## Crystals of space group C2/m that contain oxygen: formation energy and band gap

The table below lists the formation energy and band gap of 7 crystals of space group C2/m that contain oxygen, calculated with PBE in VASP.

```
crystal	formation energy (eV/atom)	band gap (eV)
Hf6SiSnO16	-3.116	2.573
HfSnO4	-2.577	2.563
LuInO3	-2.558	2.475
Hf5N5O2	-2.125	0.000
Sr2RuSnO6	-1.965	0.000
AlGa2Cu3O6	-1.569	1.116
Cu2SeO5	-0.556	0.000
```

As a rule, the higher the formation energy, the smaller the band gap, though not without exceptions. One pair that goes against it is AlGa2Cu3O6 (formation energy −1.569 eV/atom, band gap 1.116 eV) and Hf5N5O2 (formation energy −2.125 eV/atom, band gap 0.000 eV). AlGa2Cu3O6 has the higher formation energy, yet its band gap is larger.

With PBE, calculated band gaps tend to come out smaller than measured ones. Whether all of these crystals can be made is beyond what such calculations show, and some are only known on paper.